Below you'll find formation energy, density and lattice parameter a for 6 crystals of space group Pmmm that contain antimony. These are calculated values. I used UPET with PET-MAD-S 1.6.

<table>
<tr><th>crystal</th><th>formation energy (eV/atom)</th><th>density (g/cm³)</th><th>a (Å)</th></tr>
<tr><td>CsKCa2Sb2</td><td>-0.70</td><td>3.00</td><td>4.4272</td></tr>
<tr><td>AlIn3Sb3As</td><td>-0.04</td><td>6.56</td><td>4.1285</td></tr>
<tr><td>CaZn2SbP</td><td>-0.49</td><td>4.74</td><td>3.7662</td></tr>
<tr><td>ZnTlCuSb2</td><td>0.14</td><td>7.60</td><td>3.3586</td></tr>
<tr><td>ZnGaCuSb2</td><td>0.22</td><td>6.92</td><td>3.1317</td></tr>
<tr><td>ZnAlCuSb2</td><td>0.24</td><td>6.29</td><td>3.1132</td></tr>
</table>

For lattice parameter a, CsKCa2Sb2 is at the top with 4.4272 Å. ZnAlCuSb2 is at the bottom with 3.1132 Å. There is a rough inverse trend. A higher formation energy mostly comes with a smaller lattice parameter a.

CaZn2SbP and AlIn3Sb3As are a counterexample. With -0.04 eV/atom against -0.49 eV/atom, AlIn3Sb3As has the higher formation energy. But its lattice parameter a is larger: 4.1285 Å, against 3.7662 Å for CaZn2SbP. Group the crystals by whether they contain copper. The 3 that do have a mean lattice parameter a of 3.2012 Å. The others come to 4.1073 Å.